The following table contains calculated density, shear modulus, transverse speed of sound and formation energy for 16 crystals that contain barium. The calculations were done with SevenNet-l3i5 in SevenNet.

\begin{tabular}{lrrrrr}
\hline
crystal & structure & density (g/cm³) & shear modulus (GPa) & transverse speed of sound (km/s) & formation energy (eV/atom) \\
\hline
BaSrCu4O4 & I-4m2 & 5.6 & 23 & 2.0 & -1.36 \\
Ba3PbO & Pm-3m & 6.2 & 16 & 1.6 & -1.40 \\
Ba2Bi2Se3O2 & C2/m & 6.5 & 16 & 1.6 & -1.52 \\
BaSrPb2O6 & P4/mmm & 7.6 & 56 & 2.7 & -1.65 \\
BaLaRu2O6 & Fm-3m & 7.3 & 56 & 2.8 & -1.84 \\
Ba2SO5 & C2/m & 4.3 & 11 & 1.6 & -2.29 \\
Ba2TiPbO6 & P4/mmm & 7.0 & 78 & 3.3 & -2.37 \\
Ba3Nb2PbO9 & P-3m1 & 6.3 & 37 & 2.4 & -2.56 \\
Ba2ScSbO6 & P4/mmm & 6.2 & 84 & 3.7 & -2.59 \\
Ba3TiNb2O9 & P-3m1 & 6.3 & 79 & 3.6 & -2.88 \\
BaAlGaO3F2 & P-62c & 4.9 & 41 & 2.9 & -2.90 \\
Ba3Zr2SnO9 & P-3m1 & 6.3 & 88 & 3.7 & -2.90 \\
Ba2CeNbO6 & P4/mmm & 6.2 & 59 & 3.1 & -2.92 \\
Ba2ZrNbO6 & Fm-3m & 6.2 & 73 & 3.4 & -2.98 \\
BaSrZrTiO6 & F-43m & 5.5 & 80 & 3.8 & -3.16 \\
BaSr2HfTi2O9 & P-3m1 & 6.1 & 94 & 3.9 & -3.20 \\
\hline
\end{tabular}

Separating the 4 crystals that contain titanium from the rest gives mean transverse speeds of sound of 3.6 km/s and 2.6 km/s, respectively. As a rule, though with some exceptions, I find a higher shear modulus for crystals whose transverse speed of sound is higher. This does not hold for BaAlGaO3F2 and BaSrPb2O6. Although the transverse speed of sound of BaAlGaO3F2 is higher (2.9 km/s compared with 2.7 km/s), its shear modulus of 41 GPa is lower than the 56 GPa of BaSrPb2O6.